This table collects calculated defect formation energy and maximum gap near the Fermi level for 10 oxygen vacancies in crystals that contain oxygen. The calculations used PBEsol and were carried out in VASP 6.6.1.

```json
[
  {"crystal": "ScFeO3", "crystal structure": "R32", "defect": "O vacancy (next to 2 Fe), cell of 39 atoms", "defect formation energy (eV)": 4.267, "max. gap near the Fermi level (eV)": 0.4},
  {"crystal": "Sr2PbO4", "crystal structure": "Pbam", "defect": "O vacancy (next to 1 Pb), cell of 27 atoms", "defect formation energy (eV)": 2.985, "max. gap near the Fermi level (eV)": 0.8},
  {"crystal": "GeSn3O8", "crystal structure": "Cmmm", "defect": "O vacancy (site 1 of 3), cell of 47 atoms", "defect formation energy (eV)": 4.035, "max. gap near the Fermi level (eV)": 1.4},
  {"crystal": "HfTiPb2O6", "crystal structure": "P4mm", "defect": "O vacancy (next to 1 Ti), cell of 39 atoms", "defect formation energy (eV)": 5.083, "max. gap near the Fermi level (eV)": 1.5},
  {"crystal": "AlGa3GeO8", "crystal structure": "Cm", "defect": "O vacancy (site 5 of 8), cell of 25 atoms", "defect formation energy (eV)": 5.829, "max. gap near the Fermi level (eV)": 1.7},
  {"crystal": "Ba2TiSnO6", "crystal structure": "Fm-3m", "defect": "O vacancy, cell of 29 atoms", "defect formation energy (eV)": 3.883, "max. gap near the Fermi level (eV)": 1.8},
  {"crystal": "Zr2HfTiO8", "crystal structure": "Pm", "defect": "O vacancy (site 6 of 8), cell of 23 atoms", "defect formation energy (eV)": 5.414, "max. gap near the Fermi level (eV)": 2.5},
  {"crystal": "ZrHfTi2O8", "crystal structure": "Pm", "defect": "O vacancy (site 3 of 8), cell of 23 atoms", "defect formation energy (eV)": 6.018, "max. gap near the Fermi level (eV)": 2.8},
  {"crystal": "ZrO2", "crystal structure": "I4_1/amd", "defect": "O vacancy, cell of 29 atoms", "defect formation energy (eV)": 1.242, "max. gap near the Fermi level (eV)": 3.1},
  {"crystal": "Si2GeO6", "crystal structure": "C2", "defect": "O vacancy (site 1 of 3), cell of 35 atoms", "defect formation energy (eV)": 4.132, "max. gap near the Fermi level (eV)": 4.6}
]
```

The O vacancy in Si2GeO6 shows the largest maximum gap near the Fermi level in the table (4.6 eV). The smallest maximum gap near the Fermi level belongs to the O vacancy in ScFeO3 (0.4 eV). Knowing the defect formation energy of a crystal here says little about its maximum gap near the Fermi level. A mean maximum gap near the Fermi level of 2.8 eV is found for the 3 crystals that contain zirconium. The other crystals average 1.7 eV.

The defects are neutral, and their energies are for atoms exchanged with the pure elements.